Listed here are 8 calcium-doped crystals with their distance to the site's neighbours, substitution energy and change in volume per atom. The values were calculated with PBEsol, using VASP 6.6.1.

| crystal | crystal structure | defect | mean distance to neighbours (Å) | substitution energy (eV) | change in volume (%) |
|---|---|---|---|---|---|
| Y2ScInN4 | R-3m | Ca-doped, cell of 32 atoms | 2.42 | 3.0 | 1.6 |
| Ba3SrNb2O9 | P-3m1 | Ca-doped, cell of 30 atoms | 2.88 | 0.9 | -1.1 |
| KLaF4 | Pmn2_1 | Ca-doped, cell of 24 atoms | 2.26 | 0.8 | -2.7 |
| LuSc3N4 | R-3m | Ca-doped, cell of 32 atoms | 2.36 | 3.4 | 1.6 |
| BaIr2P2 | I4/mmm | Ca-doped, cell of 25 atoms | 3.55 | 0.7 | -1.8 |
| BaAu5 | P6/mmm | Ca-doped, cell of 36 atoms | 3.48 | 0.2 | -1.2 |
| LaSb | rock salt | Ca-doped, cell of 32 atoms | 3.23 | 1.1 | -0.2 |
| K4CdAs2 | R-3m | Ca-doped, cell of 28 atoms | 3.62 | -0.2 | -2.8 |

Crystals with a higher substitution energy tend to have a smaller distance to the site's neighbours, although the relation is not strict. One exception is Ca-doped Y2ScInN4: its substitution energy of 3.0 eV is higher than the 0.8 eV of Ca-doped KLaF4, but its distance to the site's neighbours, 2.42 Å, is larger than that of Ca-doped KLaF4, 2.26 Å.

Of the crystals listed, Ca-doped K4CdAs2 has the largest distance to the site's neighbours, at 3.62 Å, and Ca-doped KLaF4 the smallest, at 2.26 Å. A mean distance to the site's neighbours of 3.30 Å is found for the 3 crystals that contain barium, and one of 2.78 Å for the remainder.